We calculate the effective hole mass and band gap of 6 crystals of three elements with r2SCAN, running GPAW, and collect the results in this table. All structures use geometries that LDA relaxed beforehand. The formula alone fixes the mean atomic mass, so this column is not a calculated result.

```
crystal,structure,hole mass (mₑ),mean atomic mass (u),band gap (eV)
Al2CoO4,spinel,4.14,25.3,2.2
Al4GaP5,Imm2,0.34,33.3,1.9
HfGeO4,I-4m2,3.74,52.5,3.8
Ga2AsP,Pmn2_1,0.19,61.3,1.7
CsKO,half-Heusler,2.22,62.7,2.4
In2AsP,Pmn2_1,0.12,83.9,0.7
```

HfGeO4 has the largest band gap in the table, at 3.8 eV, and In2AsP has the smallest, at 0.7 eV. The data show a tendency for the effective hole mass to follow the band gap, so crystals with a larger band gap mostly show a larger effective hole mass. HfGeO4 breaks the pattern relative to Al2CoO4. Its band gap is larger (3.8 eV against 2.2 eV), while its effective hole mass is smaller (3.74 mₑ against 4.14 mₑ). For the 3 crystals that contain oxygen, the band gap averages 2.8 eV, compared with 1.4 eV for the rest.